## Calculated volume per atom and formation energy for crystals that contain germanium

What you see in the table are the volume per atom and formation energy of 8 crystals that contain germanium, calculated with PBEsol using GPAW 26.7.0. Keep in mind that the mean atomic mass comes from the formula, not from the calculations.

| crystal | structure | volume per atom (Å³) | mean atomic mass (u) | formation energy (eV/atom) |
|---|---|---|---|---|
| Ti2MoSi5Ge | Cm | 14.013 | 44.97 | −0.4850 |
| Si3Ge4C | P3m1 | 18.919 | 48.35 | 0.3350 |
| Co2GeSeS2 | P2_1 | 14.037 | 55.60 | −0.4917 |
| HfSi5Ge6 | P3m1 | 22.416 | 62.89 | 0.1401 |
| Zr4Si3Ge5 | Cm | 17.189 | 67.69 | −0.7152 |
| Ge4Te3Se | P4/mmm | 24.627 | 94.04 | −0.1162 |
| Pd3Ir3Si2Ge | P-6 | 14.264 | 113.86 | −0.4723 |
| Pt2Ge3 | P-3m1 | 17.573 | 121.61 | −0.2571 |

In general, a higher formation energy comes with a larger volume per atom in this table, with some exceptions. Not every pair fits. For Ti2MoSi5Ge the formation energy is −0.4850 eV/atom and for Zr4Si3Ge5 it is −0.7152 eV/atom, so Ti2MoSi5Ge is ahead there. Its volume per atom, however, is smaller: 14.013 Å³ for Ti2MoSi5Ge, 17.189 Å³ for Zr4Si3Ge5.